This table gives the mean nearest-neighbour distance and surface energy of 12 films with (100) faces. The values come from SevenNet-l3i5 calculations run in SevenNet.

| crystal | crystal structure | film | mean nearest-neighbour distance (Å) | surface energy (J/m²) |
|---|---|---|---|---|
| Mn2AlB2(100) | Cmmm | 7.2 Å | 2.0032 | 2.79 |
| Ga2SbP(100) | Pmn2_1 | 4.1 Å | 2.3843 | 0.38 |
| Ni2SiGe(100) | Pmn2_1 | 8.5 Å | 2.2921 | 1.40 |
| TiSi(100) | Cmmm | 3.6 Å | 2.6735 | 1.49 |
| InBi(100) | P4/nmm | 9.9 Å | 3.1624 | 0.27 |
| HfSi(100) | Pnma | 3.4 Å | 2.5204 | 2.10 |
| ZrTiO4(100) | I-4m2 | 3.9 Å | 1.9182 | 0.54 |
| TiO2(100) | C2/m | 5.8 Å | 1.8566 | 0.36 |
| HfTiSi2(100) | Pmn2_1 | 3.7 Å | 2.4959 | 1.98 |
| Ta6Nb(100) | C2/m | 10.3 Å | 2.7855 | 2.25 |
| NiSi(100) | Pnma | 7.8 Å | 2.2983 | 1.90 |
| ZrO2(100) | Pca2_1 | 8.0 Å | 2.0322 | 1.03 |

Mn2AlB2(100) has the highest surface energy, with 2.79 J/m². InBi(100) has the lowest, with 0.27 J/m². In this table, the surface energy does not follow the mean nearest-neighbour distance in any clear way. For the 3 crystals that contain oxygen, the surface energy averages 0.64 J/m². For all others it averages 1.62 J/m².